Calculated with r2SCAN in the unnamed plane-wave code: density of states near the Fermi level and change in volume per atom of 17 point defects in crystals that contain copper.

```json
[
  {"crystal": "Al4CuPt3", "crystal structure": "R3", "defect": "25% Sn", "DOS within 0.4 eV of the Fermi level (states/eV per atom)": 0.27, "change in volume (%)": 8.07},
  {"crystal": "SrCuP", "crystal structure": "P6_3/mmc", "defect": "Sn-doped, cell of 24 atoms", "DOS within 0.4 eV of the Fermi level (states/eV per atom)": 0.14, "change in volume (%)": 3.77},
  {"crystal": "CaCuP", "crystal structure": "P6_3/mmc", "defect": "Hg-doped, cell of 24 atoms", "DOS within 0.4 eV of the Fermi level (states/eV per atom)": 0.27, "change in volume (%)": 3.15},
  {"crystal": "CuAsS", "crystal structure": "Pnma", "defect": "Br-doped, cell of 24 atoms", "DOS within 0.4 eV of the Fermi level (states/eV per atom)": 0.18, "change in volume (%)": 2.92},
  {"crystal": "Cu2GeS3", "crystal structure": "Imm2", "defect": "Br-doped, cell of 30 atoms", "DOS within 0.4 eV of the Fermi level (states/eV per atom)": 0.19, "change in volume (%)": 2.80},
  {"crystal": "CuSn2Sb3", "crystal structure": "Cc", "defect": "Bi-doped, cell of 36 atoms", "DOS within 0.4 eV of the Fermi level (states/eV per atom)": 0.18, "change in volume (%)": 0.91},
  {"crystal": "CuPd2Sn", "crystal structure": "P4/mmm", "defect": "12.5% Pb", "DOS within 0.4 eV of the Fermi level (states/eV per atom)": 0.40, "change in volume (%)": 0.78},
  {"crystal": "Al3Cu2", "crystal structure": "P-3m1", "defect": "Hg-doped, +1.6% biaxial strain in the (0001) plane, cell of 45 atoms", "DOS within 0.4 eV of the Fermi level (states/eV per atom)": 0.25, "change in volume (%)": 0.35},
  {"crystal": "CaCu2O3", "crystal structure": "Pmmn", "defect": "N-doped, cell of 48 atoms", "DOS within 0.4 eV of the Fermi level (states/eV per atom)": 0.27, "change in volume (%)": 0.27},
  {"crystal": "BaCu6As2", "crystal structure": "P4/mmm", "defect": "12.5% Ge", "DOS within 0.4 eV of the Fermi level (states/eV per atom)": 0.30, "change in volume (%)": 0.06},
  {"crystal": "Al2Cu", "crystal structure": "I4/mcm", "defect": "3.12% Li", "DOS within 0.4 eV of the Fermi level (states/eV per atom)": 0.31, "change in volume (%)": 0.02},
  {"crystal": "MgCu3Se2S2", "crystal structure": "P3m1", "defect": "Ag-doped, cell of 32 atoms", "DOS within 0.4 eV of the Fermi level (states/eV per atom)": 0.64, "change in volume (%)": -0.09},
  {"crystal": "Al5Ni2Cu3", "crystal structure": "Cm", "defect": "25% Co", "DOS within 0.4 eV of the Fermi level (states/eV per atom)": 0.31, "change in volume (%)": -0.15},
  {"crystal": "YMgCu", "crystal structure": "P-62m", "defect": "5.56% Lu", "DOS within 0.4 eV of the Fermi level (states/eV per atom)": 0.80, "change in volume (%)": -0.28},
  {"crystal": "CuAu5Sn6", "crystal structure": "P-3m1", "defect": "20% Zn", "DOS within 0.4 eV of the Fermi level (states/eV per atom)": 0.34, "change in volume (%)": -0.82},
  {"crystal": "Cu2Sb", "crystal structure": "P4/nmm", "defect": "Ga-doped, cell of 24 atoms", "DOS within 0.4 eV of the Fermi level (states/eV per atom)": 0.30, "change in volume (%)": -2.18},
  {"crystal": "NiCu2Au", "crystal structure": "P2/m", "defect": "25% Li", "DOS within 0.4 eV of the Fermi level (states/eV per atom)": 0.59, "change in volume (%)": -3.08}
]
```

Of all entries, Al4CuPt3 with 25% Sn shows the largest change in volume per atom (8.07 %) and NiCu2Au with 25% Li the smallest (-3.08 %). As a rule, where the change in volume per atom is larger, the density of states near the Fermi level is lower. The tendency does not always hold. For Al4CuPt3 with 25% Sn, the change in volume per atom is larger than for Bi-doped CuSn2Sb3 (8.07 % against 0.91 %), and still its density of states near the Fermi level is higher (0.27 states/eV per atom against 0.18 states/eV per atom).